Results for crystals that contain indium: minimum direct gaps

Below are 7 crystals that contain indium with their minimum direct gaps. The values come from calculations with G0W0@LDA, run in ABINIT 10.8.3. The structures were relaxed with LDA before these calculations. Unlike the other values, the mean atomic mass follows directly from the formula.

| crystal | structure | minimum direct gap (eV) | mean atomic mass (u) |
|---|---|---|---|
| Al2InP3 | P3m1 | 2.70 | 43.62 |
| ScInN2 | P4/mmm | 1.98 | 46.95 |
| InP | zinc blende | 1.39 | 72.90 |
| Al2InAs3 | P3m1 | 1.38 | 65.59 |
| InAlSb2 | P-4m2 | 1.28 | 96.33 |
| Al2InSb3 | P3m1 | 1.18 | 89.01 |
| In3AsP2 | P3m1 | 0.69 | 80.22 |

At 2.70 eV, the minimum direct gap of Al2InP3 is the largest here. The minimum direct gap of In3AsP2, 0.69 eV, is the smallest. Crystals with a larger minimum direct gap mostly have a lower mean atomic mass.

Not every pair fits. For InAlSb2 the minimum direct gap is 1.28 eV, for In3AsP2 it is 0.69 eV, so InAlSb2 has the larger minimum direct gap. Its mean atomic mass, 96.33 u, is still higher than that of In3AsP2, 80.22 u. Along Al2InP3 2.70 eV, Al2InAs3 1.38 eV, Al2InSb3 1.18 eV, one element is replaced by the next one down its group. The minimum direct gap goes down each time.